Screening results: surface energy, band gap, mean nearest-neighbour distance and ionisation energy for films that contain sulfur

The table below lists the surface energy, band gap, mean nearest-neighbour distance and ionisation energy of 14 films that contain sulfur, all calculated with PBEsol in GPAW 26.7.0.

```
crystal	crystal structure	film	surface energy (J/m²)	band gap (eV)	mean nearest-neighbour distance (Å)	ionisation energy (eV)
MgZn4S5(100)	I-4	4.3 Å	0.789	2.2	2.223	6.37
MgZn2CdS4(11-20)	P3m1	3.9 Å	0.406	2.9	2.284	6.32
LiNbS3(11-20)	R-3	12.3 Å	0.366	1.0	2.344	6.26
MgCdSeS(11-20)	P3m1	6.3 Å	0.455	2.4	2.453	6.16
Zn2CdS3(110)	Cmc2_1	17.5 Å	0.455	2.0	2.330	5.99
KCSN(010)	Pbcm	16.4 Å	0.182	4.0	1.718	5.95
Zn2BeSeS2(010)	Imm2	11.1 Å	0.563	2.6	2.181	5.82
HgS(110)	zinc blende	12.5 Å	0.249	0.4	2.496	5.55
BiS2(001)	C2/m	4.4 Å	0.160	1.4	2.390	5.54
PdSeS(010)	P2_12_12_1	8.6 Å	0.616	0.1	2.265	4.84
Pb6SeS5(10-10)	P-3m1	3.6 Å	0.479	0.8	2.629	4.57
PbS(11-20)	NiAs type	8.1 Å	0.336	0.8	2.752	4.46
CsLiS(11-20)	P6_3/mmc	8.5 Å	0.342	2.1	2.621	3.69
BaS(110)	rock salt	6.8 Å	0.788	1.1	3.102	3.49
```

Among these crystals, MgZn4S5(100) has the highest ionisation energy, at 6.37 eV, while BaS(110) has the lowest ionisation energy, at 3.49 eV. There is a general tendency for a higher ionisation energy to come with a smaller mean nearest-neighbour distance, with some exceptions. Not every crystal fits, though. MgCdSeS(11-20) has an ionisation energy of 6.16 eV against 4.84 eV for PdSeS(010), but its mean nearest-neighbour distance, at 2.453 Å, is larger than the 2.265 Å of PdSeS(010).